**Density, lattice parameter c and mean nearest-neighbour distance across a set of crystals of the NiAs type**

The table below lists the density, lattice parameter c and mean nearest-neighbour distance of 9 crystals of the NiAs type, all calculated with r2SCAN in VASP 6.6.1.

```
crystal  density (g/cm³)   c (Å)  mean nearest-neighbour distance (Å)
CoSi               5.963  4.9859                               2.3011
MoP                7.286  6.4000                               2.4575
ZrSi               4.768  6.7828                               2.7552
ScAs               4.695  6.5988                               2.7690
GeSn               6.551  6.8393                               2.8952
NaBr               3.192  7.4555                               3.0000
TlSe               8.549  7.3873                               3.0242
PbSe               7.950  7.5585                               3.1078
SnBi               8.564  7.6962                               3.1713
```

The lattice parameter c is largest for SnBi, at 7.6962 Å, and smallest for CoSi, at 4.9859 Å. Crystals with a larger lattice parameter c mostly have a larger mean nearest-neighbour distance as well, although this is a tendency rather than a strict rule. A counterexample is found in ZrSi and ScAs: 6.7828 Å against 6.5988 Å in lattice parameter c, so ZrSi has the larger lattice parameter c, but 2.7552 Å against 2.7690 Å in mean nearest-neighbour distance, so its mean nearest-neighbour distance is smaller.